**Table of density of states near the Fermi level, distance to the site's neighbours and change in volume per atom for point defects in crystals that contain chromium**

The table below lists the density of states near the Fermi level, distance to the site's neighbours and change in volume per atom of 7 point defects in crystals that contain chromium, which we calculate with PBE in GPAW 26.7.0.

| crystal | crystal structure | defect | DOS within 0.4 eV of the Fermi level (states/eV per atom) | mean distance to neighbours (Å) | change in volume (%) |
|---|---|---|---|---|---|
| Cr2Se3 | R-3 | 25% Sn | 0.287 | 2.78 | 10.2 |
| Cr3Si | Pm-3n | 25% Ga | 0.712 | 2.56 | 1.3 |
| LaCrGe3 | P6_3/mmc | 16.7% Ni | 0.449 | 2.49 | 0.3 |
| Ti2CrN3 | P-3m1 | 25% W | 0.462 | 2.17 | 1.3 |
| Cr2CuSe4 | spinel | In-doped, cell of 28 atoms | 0.259 | 2.59 | 4.0 |
| CrWB8 | C2/m | 4.17% C | 0.139 | 1.75 | -0.5 |
| Cr3C2 | Pnma | 12.5% P | 0.779 | 2.28 | 4.6 |

The table shows a tendency for distance to the site's neighbours and change in volume per atom to rise together. One departure is seen for Cr3Si with 25% Ga, whose distance to the site's neighbours of 2.56 Å is larger than the 2.28 Å of Cr3C2 with 12.5% P, while its change in volume per atom of 1.3 % is smaller than the 4.6 % of Cr3C2 with 12.5% P. Of all crystals in the table, Cr2Se3 with 25% Sn has the largest change in volume per atom (10.2 %) and CrWB8 with 4.17% C the smallest (-0.5 %).